### Computed volume per atom, density and lattice parameter c for a set of crystals of space group R32 that contain tungsten

Using Quantum ESPRESSO with PBEsol, we calculated the volume per atom, density and lattice parameter c of 6 crystals of space group R32 that contain tungsten. The table summarizes the values. Unlike the other columns, the mean atomic mass comes from the formula alone, not from the calculations.

| crystal | volume per atom (Å³) | density (g/cm³) | c (Å) | mean atomic mass (u) |
|---|---|---|---|---|
| VW2N3 | 9.527 | 13.382 | 8.3400 | 76.77 |
| TaW2N3 | 10.246 | 15.953 | 8.5943 | 98.44 |
| W3PN2 | 11.718 | 14.419 | 8.9596 | 101.75 |
| Al2W3Mo3 | 15.011 | 12.352 | 8.5441 | 111.67 |
| Ti3Al2W3 | 15.470 | 10.050 | 8.5378 | 93.64 |
| W5Mo3 | 15.825 | 15.832 | 8.6950 | 150.88 |

In most cases, a larger lattice parameter c goes together with a higher mean atomic mass. Compare TaW2N3 and Al2W3Mo3: the lattice parameter c is larger for TaW2N3 (8.5943 Å as opposed to 8.5441 Å), yet the mean atomic mass of TaW2N3 is lower, at 98.44 u against 111.67 u. At the upper end of the lattice parameter c values is W3PN2, with 8.9596 Å. At the lower end is VW2N3, with 8.3400 Å.